Computed minimum direct gaps for a set of crystals that contain hafnium

For 11 crystals that contain hafnium I computed the minimum direct gaps with LDA in SIESTA. The table gives the results. All structures come from an earlier relaxation with PBEsol. The mean atomic mass is taken from the formula and is not an output of the calculations.

```
crystal        structure  minimum direct gap (eV)  mean atomic mass (u)
Zr3HfSe8           I-42m                      0.6                 90.33
HfO2            P4_2/nmc                      4.6                 70.16
Ba4Zr2HfSnO12     P4/mmm                      3.2                 61.05
Sr2HfTiO6          Fm-3m                      2.4                 49.76
Hf2SiGeO8            I-4                      4.5                 48.81
HfZn2GeO6             R3                      3.0                 47.79
Zr4HfO10            I4/m                      3.6                 46.89
HfSi2N4               Pm                      2.5                 41.53
HfSi2N4           P2_1/m                      2.2                 41.53
HfSiGe2O8           Pmmm                      1.3                 39.99
ZrHfSi2O8          I-4m2                      5.0                 37.82
```

Of all entries, ZrHfSi2O8 shows the largest minimum direct gap, at 5.0 eV, while the smallest minimum direct gap belongs to Zr3HfSe8, at 0.6 eV. Across these crystals, the minimum direct gap shows no clear dependence on the mean atomic mass.